Point defects in crystals that contain antimony: calculated change in volume per atom, distance to the site's neighbours and density of states near the Fermi level

For 12 point defects in crystals that contain antimony, the change in volume per atom, distance to the site's neighbours and density of states near the Fermi level were calculated with PBEsol using VASP 6.6.1, and the results are collected in the table.

| crystal | crystal structure | defect | change in volume (%) | mean distance to neighbours (Å) | DOS within 0.4 eV of the Fermi level (states/eV per atom) |
|---|---|---|---|---|---|
| InBSbN | P3m1 | 25% Si, −1.2% biaxial strain in the (0001) plane | 4.0 | 1.95 | 0.180 |
| Ga4Sb3P | P-43m | 8.33% Se | -0.3 | 2.58 | 0.177 |
| PdSb2 | Pa-3 | 6.25% Ge | -1.2 | 2.62 | 0.353 |
| AlInSbP | R3m | Se-doped, cell of 28 atoms | 1.9 | 2.71 | 0.161 |
| BeAuSb | P6_3mc | Mg-doped, cell of 24 atoms | -0.9 | 2.80 | 0.207 |
| SnSb2Te2Se2 | R-3m | Ge-doped, cell of 28 atoms | -1.1 | 2.82 | 0.385 |
| SbTe2 | CdI2 type | Si-doped, cell of 27 atoms | -2.0 | 2.83 | 0.615 |
| CaZn2Sb2 | P-3m1 | Te-doped, cell of 30 atoms | 0.5 | 2.83 | 0.163 |
| SrInCdSb2 | P3m1 | 25% Sn | -0.8 | 2.91 | 0.243 |
| LaAgSb2 | P4/nmm | 25% Bi | 1.5 | 2.93 | 0.318 |
| SrHfSb2 | R-3m | Si-doped, cell of 28 atoms | -1.2 | 2.94 | 0.276 |
| YSb | rock salt | 6.25% Sn | 0.0 | 3.06 | 0.212 |

In this set, the density of states near the Fermi level was highest for Si-doped SbTe2, with 0.615 states/eV per atom, and lowest for Se-doped AlInSbP, with 0.161 states/eV per atom. Crystals with a higher density of states near the Fermi level mostly had a smaller change in volume per atom. Comparing LaAgSb2 with 25% Bi with Mg-doped BeAuSb went against the tendency: the density of states near the Fermi level of LaAgSb2 with 25% Bi was higher (0.318 states/eV per atom against 0.207 states/eV per atom), yet its change in volume per atom was larger (1.5 % against -0.9 %). A nearly equal density of states near the Fermi level did not mean a similar change in volume per atom: InBSbN with 25% Si (0.180 states/eV per atom) and Ga4Sb3P with 8.33% Se (0.177 states/eV per atom) gave a change in volume per atom of 4.0 % and -0.3 %, respectively.